What follows is a table of density of states near the Fermi level and Fermi velocity for 7 crystals of two elements, computed with PySCF at the LDA level. The calculations start from crystal structures that had previously been relaxed with PBE+D3(BJ). The column with the mean atomic mass is taken from the formula of each crystal rather than from the calculations.

| crystal | DOS within 0.2 eV of the Fermi level (states/eV per atom) | mean Fermi velocity (×10⁵ m/s) | mean atomic mass (u) |
|---|---|---|---|
| TaSe2 (R3m) | 0.8 | 2.8 | 113 |
| TaS2 (fluorite) | 1.2 | 3.3 | 82 |
| InS (rock salt) | 0.5 | 7.9 | 73 |
| InS (P6_3/mmc) | 0.5 | 5.8 | 73 |
| InS (NiAs type) | 0.3 | 7.4 | 73 |
| CuSe (P4/nmm) | 0.7 | 4.8 | 71 |
| CuSe (rock salt) | 0.5 | 8.6 | 71 |

Of all entries, CuSe (rock salt) has the highest Fermi velocity, at 8.6 ×10⁵ m/s, while TaSe2 has the lowest Fermi velocity, at 2.8 ×10⁵ m/s. Looking at the density of states near the Fermi level and the Fermi velocity side by side, one tends to fall as the other rises: a higher density of states near the Fermi level mostly comes with a lower Fermi velocity. An example that runs the other way is CuSe (rock salt), whose density of states near the Fermi level of 0.5 states/eV per atom is higher than the 0.3 states/eV per atom of InS (NiAs type), while its Fermi velocity, 8.6 ×10⁵ m/s, is higher than the 7.4 ×10⁵ m/s found for InS (NiAs type). The mean Fermi velocity is 7.0 ×10⁵ m/s among the 3 crystals that contain indium and 4.9 ×10⁵ m/s among the rest.